## Summary of band gaps for crystals that contain germanium

For 9 crystals that contain germanium we calculated the band gaps with HSE06, running VASP 6.6.1, and the results are summarised below. The crystal structures had been relaxed beforehand with PBE. The mean atomic mass column is derived from the formula and is not a result of the runs.

```
crystal	band gap (eV)	mean atomic mass (u)
SiGeO4 (P6_3)	6.1	27.5
Si2GePbN4O2 (P1)	2.9	42.4
ZrTiGe2O6 (Amm2)	2.6	38.0
GeSe2 (Fdd2)	2.5	76.9
Si5Ge3 (P3m1)	0.8	44.8
SiGe2C3 (Cm)	0.7	34.9
Si3Ge4Sn (Cm)	0.6	61.7
Ge2Sn2TeSe3 (Cm)	0.3	93.4
GeBi2Te2Se2 (Pmm2)	0.2	129.1
```

SiGeO4 has the largest band gap in the table (6.1 eV), and GeBi2Te2Se2 the smallest band gap (0.2 eV). Crystals with a higher mean atomic mass tend to have a smaller band gap. One exception is Si2GePbN4O2, whose mean atomic mass of 42.4 u is higher than the 34.9 u of SiGe2C3, whilst its band gap, 2.9 eV, is larger than 0.7 eV. Averaged over the 3 crystals that contain oxygen, the band gap is 3.9 eV. For the others it is 0.8 eV.